The volume per atom, shear modulus and minimum optical phonon frequency given here for 16 crystals that contain zinc are calculated values, obtained with PET-OMat-S in UPET.

| crystal | structure | volume per atom (Å³) | shear modulus (GPa) | min. optical phonon at Γ (cm⁻¹) |
|---|---|---|---|---|
| ZnPd4Pb | P-6m2 | 16.8 | 21.3 | -34 |
| Zn2Hg4Te3Se3 | Pm | 31.2 | 15.2 | 15 |
| Zn3Hg5Se7S | R3m | 27.5 | 18.2 | 16 |
| Mg3Zn5SeS7 | P3m1 | 21.7 | 25.6 | 26 |
| ZnCdSb4 | F222 | 30.7 | 15.8 | 31 |
| Zn2CdCuO4 | Amm2 | 14.0 | 19.0 | 34 |
| Y2ZnPdSn4 | P4/mmm | 23.0 | 23.2 | 43 |
| Zn2Cu5 | R-3m | 12.5 | 38.8 | 45 |
| TbYZn4 | P6/mmm | 20.5 | 33.2 | 52 |
| VMnZn | Ama2 | 13.2 | 42.7 | 53 |
| Zn2GaInNi4 | Pmmm | 13.0 | 36.1 | 68 |
| Mn3Zn2In | P4/mmm | 14.9 | 42.1 | 85 |
| ZnRuB4 | Pmm2 | 9.2 | 78.0 | 88 |
| LuZnInNi | F-43m | 17.6 | 33.4 | 97 |
| K2MgZnH6 | Fm-3m | 12.2 | 30.3 | 141 |
| MgZnO2 | R-3m | 9.9 | 73.7 | 152 |

A general tendency is observed for the volume per atom to fall as the shear modulus rises. One departure is seen for Mn3Zn2In, whose shear modulus of 42.1 GPa is higher than the 30.3 GPa of K2MgZnH6, while its volume per atom of 14.9 Å³ is larger than the 12.2 Å³ of K2MgZnH6. A similar exception is presented by TbYZn4 in comparison with Zn2CdCuO4. Although a higher shear modulus is computed for TbYZn4 (33.2 GPa, against 19.0 GPa for Zn2CdCuO4), a volume per atom of 20.5 Å³ is obtained, which is larger than the value of 14.0 Å³ for Zn2CdCuO4. A negative entry in the table of phonon frequencies is to be read as an imaginary frequency. Such a frequency indicates that the structure, in this form, is not stable. The ability to make all of these crystals is not demonstrated by such calculations, and some of them are known only on paper.